Volume per atom, density and formation energy, computed for crystals of space group P-6m2

For 11 crystals of space group P-6m2, this entry gives volume per atom, density and formation energy as obtained from PBEsol calculations in VASP. The column of mean atomic masses is taken from the formulas and not from the calculations.

```
crystal    volume per atom (Å³)  density (g/cm³)  formation energy (eV/atom)  mean atomic mass (u)
Mg7Al                     21.56             1.90                      0.0171                    25
Mg14ZnSb                  21.81             2.51                     -0.0319                    33
Si5Sn                     22.12             3.24                      0.1100                    43
Rb3Ag3Bi2                 34.25             6.05                      0.1512                   125
CaHgGeSb2                 29.79             6.21                     -0.1810                   111
NbMoBr2N2                 15.39             6.78                     -0.1033                    63
CuAgBi2O4                 17.63             7.69                     -0.8220                    82
TaNb5As6                  17.13             8.85                     -0.7209                    91
DyFeCo4                   13.14             9.56                     -0.1009                    76
Cu7Au                     12.17            10.95                      0.0051                    80
InAu3                     18.21            16.09                      0.0019                   176
```

The volume per atom ranges from 12.17 Å³ for Cu7Au to 34.25 Å³ for Rb3Ag3Bi2. The density and the volume per atom mostly move in opposite directions in this table. Against the trend, Rb3Ag3Bi2 combines a higher density than Mg7Al (6.05 g/cm³ versus 1.90 g/cm³) with a larger volume per atom (34.25 Å³ versus 21.56 Å³). With heavier atoms on average (125 u compared with 25 u for Mg7Al), Rb3Ag3Bi2 is denser even though its volume per atom is larger. Density is the mean atomic mass divided by the volume per atom, and here the mass wins.